## Effective electron mass, effective hole mass and minimum direct gap for a set of crystals of space group P3m1

For 7 crystals of space group P3m1, the table gives the effective electron mass, effective hole mass and minimum direct gap. The calculations used PBEsol+D3(BJ) as implemented in Quantum ESPRESSO 7.5. Structural relaxation had been done with PBEsol before these calculations.

```
crystal     electron mass (mₑ)  hole mass (mₑ)  minimum direct gap (eV)
Al6As5P                  0.317           0.256                      1.9
AlBSbP                   0.261           0.274                      1.1
Mg8SeS7                  0.246           0.708                      2.7
Mg6TeSeS4                0.230           0.445                      1.1
Al2GaIn3P6               0.130           0.247                      0.8
AlGaInP3                 0.125           0.234                      1.1
Ga6As5P                  0.039           0.092                      0.6
```

The minimum direct gap is largest for Mg8SeS7 and smallest for Ga6As5P. The effective electron mass and the minimum direct gap tend to rise together.

An exception is Al6As5P. Its effective electron mass is larger than that of Mg8SeS7 (0.317 mₑ against 0.246 mₑ), but its minimum direct gap is smaller: 1.9 eV against 2.7 eV. Crystals that contain gallium (3 of them) have a mean minimum direct gap of 0.8 eV, compared with 1.7 eV for the others.